Crystals that contain oxygen: density of states near the Fermi level and formation energy

The table below lists the density of states near the Fermi level and formation energy of 20 crystals that contain oxygen, as calculated with PBEsol in SIESTA. The column of mean atomic masses is derived from the formulas and not from the calculations.

```
crystal,structure,DOS within 0.2 eV of the Fermi level (states/eV per atom),mean atomic mass (u),formation energy (eV/atom)
ZrSb2O,Cmmm,0.68,87.7,-0.7235
SrHf3O6,P4/mmm,0.50,71.9,-2.9415
Ba2MnCu2Se2O2,I4/mmm,0.31,71.8,-1.5268
BaSrTa2O6,Fm-3m,0.22,68.3,-3.1354
SrPt2O6,P-31m,1.11,63.8,-1.2510
TiBiO3,R3m,0.58,61.0,-2.1775
ZnCd2SnO4,P3m1,0.13,59.1,-1.0801
Ba2NbRuO6,P4/mmm,0.32,56.5,-2.6201
Ba2GeSnO6,P4/mmm,0.15,56.2,-2.2676
CaNbSnPbO6,F-43m,0.49,55.5,-2.1091
InNi2BiO6,R3,0.49,53.7,-1.1353
MgOsO3,R-3,0.67,52.5,-1.7130
MgTaO3,cubic perovskite,0.27,50.7,-2.4111
Zn2SnO3,I4/mmm,0.12,49.6,-1.0959
TiWO4,Cmmm,0.58,49.3,-2.6661
Sr2NbFeO6,P4/mmm,0.27,42.0,-2.8265
ScAlIn2O6,P4/mmm,0.37,39.8,-1.9447
AlInO3,cubic perovskite,0.25,38.0,-1.9676
TiNb2O6,P-3m1,0.95,36.6,-2.7101
LiVSO,R3m,0.31,26.5,-1.6951
```

The density of states near the Fermi level ranges from 0.12 states/eV per atom for Zn2SnO3 to 1.11 states/eV per atom for SrPt2O6. For these crystals, knowing the density of states near the Fermi level tells us little about the mean atomic mass. A comparison of ZrSb2O and MgOsO3 is instructive. Their densities of states near the Fermi level nearly coincide, at 0.68 states/eV per atom and 0.67 states/eV per atom, while their mean atomic masses are 87.7 u and 52.5 u.